Below are the mean nearest-neighbour distance and minimum direct gap of 16 films with (101) faces. None of these numbers comes from experiment. They were all calculated in the unnamed code at the PBEsol level.

| crystal | crystal structure | film | mean nearest-neighbour distance (Å) | minimum direct gap (eV) |
|---|---|---|---|---|
| NaMgAs(101) | P4/nmm | 11.2 Å | 2.7450 | 0.5 |
| Ge3Se2O4(101) | – | 7 Å, Se at the surface | 1.9761 | 0.9 |
| LaZnPO(101) | P4/nmm | 7.3 Å | 2.3166 | 1.1 |
| Ge3S2O4(101) | – | 7 Å, S at the surface | 1.9476 | 1.1 |
| Bi2TeO2(101) | I4/mmm | 7.6 Å | 2.3520 | 1.1 |
| GeO2(101) | rutile | 12.1 Å | 1.8286 | 1.7 |
| TeO2(101) | P4_12_12 | 8.1 Å | 1.9065 | 2.3 |
| Ba3Lu2O6(101) | I4/mmm | 4.2 Å | 2.2178 | 2.7 |
| TiO2(101) | I4_1/amd | 14.0 Å | 1.8688 | 2.9 |
| Ba3Sc2O6(101) | I4/mmm | 8.1 Å | 2.1740 | 2.9 |
| HfGeO4(101) | I4_1/a | 13.2 Å | 1.8254 | 3.5 |
| CaMoO4(101) | I4_1/a | 14.2 Å | 1.8686 | 3.5 |
| ZrSiO4(101) | I4_1/a | 12.9 Å | 1.7228 | 3.6 |
| HfO2(101) | P4_2/nmc | 5.8 Å | 2.0836 | 4.5 |
| CaWO4(101) | I4_1/a | 4.7 Å | 1.8528 | 5.1 |
| BeO(101) | P4_2/mnm | 4.6 Å | 1.5217 | 5.3 |

Start with the extremes. BeO(101) has the largest minimum direct gap in the table, at 5.3 eV. NaMgAs(101) has the smallest, at 0.5 eV. A rough rule holds in this set. A larger minimum direct gap tends to come with a smaller mean nearest-neighbour distance. Treat it as a tendency only.

Not every pair follows the trend. For HfO2(101) the minimum direct gap is 4.5 eV and the mean nearest-neighbour distance is 2.0836 Å. For GeO2(101) they are 1.7 eV and 1.8286 Å. So HfO2(101) has the larger minimum direct gap, but its mean nearest-neighbour distance is larger. We see the same kind of exception for Ba3Lu2O6(101) and Ge3S2O4(101). The minimum direct gap is larger for Ba3Lu2O6(101) (2.7 eV) than for Ge3S2O4(101) (1.1 eV). The mean nearest-neighbour distance does not follow. It is larger for Ba3Lu2O6(101) (2.2178 Å) than for Ge3S2O4(101) (1.9476 Å).